Calculations with LDA in FLEUR supplied the maximum atomic spin moments for the 10 crystals that contain manganese listed here. Relaxation of the crystal structures preceded these calculations and was carried out with r2SCAN. The column for mean atomic mass stands apart from the others, since it is obtained from the formula alone.

\begin{tabular}{lrr}
\hline
crystal & max. spin moment of an atom (μB) & mean atomic mass (u) \\
\hline
CsMnBi (P4/nmm) & 4.04 & 132.28 \\
Mn2PbTe2Se (Imm2) & 4.22 & 108.54 \\
MnCoIrGe (F-43m) & 3.21 & 94.68 \\
MnTe (zinc blende) & 4.38 & 91.27 \\
MnPd (P4/mmm) & 3.63 & 80.68 \\
ZrMnO3 (R3c) & 4.17 & 38.83 \\
Mn2AlB2 (Cmmm) & 0.28 & 31.70 \\
TiMnO3 (R-3) & 4.26 & 30.16 \\
CaMnO3 (Pnma) & 2.49 & 28.60 \\
MgMnO2 (C2/m) & 4.28 & 27.81 \\
\hline
\end{tabular}

No consistent connection between maximum atomic spin moment and mean atomic mass can be read from these values.